**Calculated mean nearest-neighbour distance and density for crystals that contain arsenic**

Listed here are 6 crystals that contain arsenic with their mean nearest-neighbour distance and density, as calculated with LDA in VASP. The column of mean atomic mass needs no calculation, since the formula fixes it.

```
crystal      structure  mean atomic mass (u)  mean nearest-neighbour distance (Å)  density (g/cm³)
SbAs5Te5Se4         Cm                 96.68                                 2.71              6.3
Si5SnAs8            Pm                 61.32                                 2.37              4.4
SbAs               R3m                 98.34                                 2.73              6.6
AlGaIn4As6        P3m1                 83.79                                 2.52              5.4
GaAlAs2         Pmn2_1                 61.64                                 2.43              4.6
GaInAsP             Pm                 72.61                                 2.41              5.2
```

No crystal here exceeds the mean nearest-neighbour distance of SbAs, which is 2.73 Å, and none falls below that of Si5SnAs8, which is 2.37 Å. Where one crystal has a larger mean nearest-neighbour distance than another, its mean atomic mass is usually higher too. The mean atomic mass of GaAlAs2 is lower than that of GaInAsP (61.64 u against 72.61 u), even though GaAlAs2 has the larger mean nearest-neighbour distance (2.43 Å against 2.41 Å).

Not all of these crystals need be possible to make, and calculations of this kind cannot settle the question. Some exist only on paper.